We consider 10 crystals of space group I2_12_12_1 that contain tellurium. For each of them, lattice parameter b and mean nearest-neighbour distance were calculated with PET-OMat-S, using UPET.

```
crystal      b (Å)  mean nearest-neighbour distance (Å)
InCuTeS       5.93                               2.4658
ZnHg2Te3      7.96                               2.8152
Zn2HgTe3      7.61                               2.7479
MgCdTeSe      6.33                               2.6907
AlCuTeS       5.70                               2.4028
ZnSnTeC       5.50                               2.3066
InAuTeS       6.15                               2.6040
Al3AgAsPTe2   5.83                               2.5314
InAgTeS       6.34                               2.6300
AlAgTeS       6.30                               2.4738
```

For ZnHg2Te3 the mean nearest-neighbour distance is 2.8152 Å, the largest value in the table. For ZnSnTeC it is 2.3066 Å, the smallest value. Compare any two crystals in the table. In most cases, the one with the larger lattice parameter b also has the larger mean nearest-neighbour distance. An example against the trend is InCuTeS compared with Al3AgAsPTe2. With 5.93 Å against 5.83 Å, InCuTeS has the larger lattice parameter b. Its mean nearest-neighbour distance, however, is smaller: 2.4658 Å against 2.5314 Å.